We calculated elastic constant C12 and elastic constant C11 for 19 crystals of two elements. The method was PBE. The program was CP2K. The results are listed below. Mean atomic masses were not calculated by the method. They are taken from the formula.

| crystal | structure | C12 (GPa) | mean atomic mass (u) | C11 (GPa) |
|---|---|---|---|---|
| NiMo3 | Cu3Au type | 220.5 | 86.64 | 282 |
| InPt3 | Cu3Au type | 169.2 | 175.01 | 267 |
| TaMo | CsCl type | 155.4 | 138.45 | 380 |
| ZnO | rock salt | 137.3 | 40.69 | 215 |
| Pd3Ge | Cu3Au type | 132.0 | 97.97 | 203 |
| GeC7 | P-43m | 128.2 | 19.59 | 679 |
| NiCu2 | fluorite | 108.9 | 61.93 | 118 |
| CaPt2 | cubic Laves | 102.3 | 143.41 | 196 |
| NbAs | WC type | 90.6 | 83.91 | 219 |
| TaSi2 | P6_222 | 76.7 | 79.04 | 356 |
| OsO3 | ReO3 type | 57.9 | 59.56 | 590 |
| SiGe | P-3m1 | 40.3 | 50.36 | 153 |
| CuBr | zinc blende | 39.0 | 71.72 | 52 |
| YB6 | Pm-3m | 28.2 | 21.97 | 455 |
| VAl | P4/mmm | 27.8 | 38.96 | 309 |
| CaC2 | I4/mmm | 27.1 | 21.37 | 98 |
| Mg2Ge | antifluorite | 19.8 | 40.41 | 106 |
| CaH2 | fluorite | 18.1 | 14.03 | 93 |
| Li3As | P6/mmm | 9.5 | 23.94 | 69 |

Crystals with a higher elastic constant C12 mostly have a higher mean atomic mass as well. GeC7 and CuBr run against this tendency. The elastic constant C12 of GeC7 is higher, at 128.2 GPa against 39.0 GPa. Yet its mean atomic mass is lower, at 19.59 u against 71.72 u. The elastic constant C12 ranges from 9.5 GPa for Li3As to 220.5 GPa for NiMo3.